Calculated mean nearest-neighbour distances of crystals of space group Pmma that contain tin

For 8 crystals of space group Pmma that contain tin, the mean nearest-neighbour distances were calculated with PET-OMAD-S using UPET 0.3.1, and the results are given in the table. The mean atomic mass is not a result of the calculations but follows directly from the chemical formula.

```
crystal  mean nearest-neighbour distance (Å)  mean atomic mass (u)
SnSiO4                                 1.709                  35.1
Si3Sn                                  2.421                  50.7
HfSnO4                                 1.967                  60.2
Si2GeSn                                2.452                  61.9
HfSnS4                                 2.483                  70.9
SiSn                                   2.507                  73.4
GeSn                                   2.587                  95.7
SnSb                                   3.042                 120.2
```

The largest mean nearest-neighbour distance in the table is found for SnSb (3.042 Å), and the smallest mean nearest-neighbour distance for SnSiO4 (1.709 Å). A broad positive relation between mean nearest-neighbour distance and mean atomic mass is seen: the crystals with a larger mean nearest-neighbour distance mostly show a higher mean atomic mass. The tendency does not hold for Si3Sn and HfSnO4. With a mean nearest-neighbour distance of 2.421 Å, Si3Sn exceeds HfSnO4 (1.967 Å), but its mean atomic mass, 50.7 u, is lower than that of HfSnO4, 60.2 u.